Crystals of space group P2_1/m: minimum direct gap, mean nearest-neighbour distance and density

This memo covers 8 crystals of space group P2_1/m. Their minimum direct gap, mean nearest-neighbour distance and density were calculated with the unnamed plane-wave code using r2SCAN+D3(BJ)-ATM, and the results are tabulated below.

| crystal | minimum direct gap (eV) | mean nearest-neighbour distance (Å) | density (g/cm³) |
|---|---|---|---|
| BiSbS3 | 1.0 | 2.60 | 5.4 |
| ZrS3 | 1.5 | 2.34 | 3.7 |
| TaNbO5 | 3.4 | 1.87 | 6.1 |
| La2Si2O7 | 5.5 | 1.76 | 4.6 |
| SnH9C3I | 4.5 | 1.28 | 2.5 |
| SnH9C3Br | 4.9 | 1.27 | 2.3 |
| SnH9C3Cl | 5.2 | 1.26 | 2.0 |
| SiH9C3Cl | 6.4 | 1.22 | 1.2 |

At the top of the range for minimum direct gap is SiH9C3Cl, with 6.4 eV. At the bottom is BiSbS3, with 1.0 eV. Broadly, minimum direct gap and mean nearest-neighbour distance move in opposite directions: where the minimum direct gap is larger, the mean nearest-neighbour distance is usually smaller. La2Si2O7 and SnH9C3Br are an exception: the minimum direct gap of La2Si2O7 is larger (5.5 eV against 4.9 eV), but its mean nearest-neighbour distance of 1.76 Å is larger than that of SnH9C3Br (1.27 Å).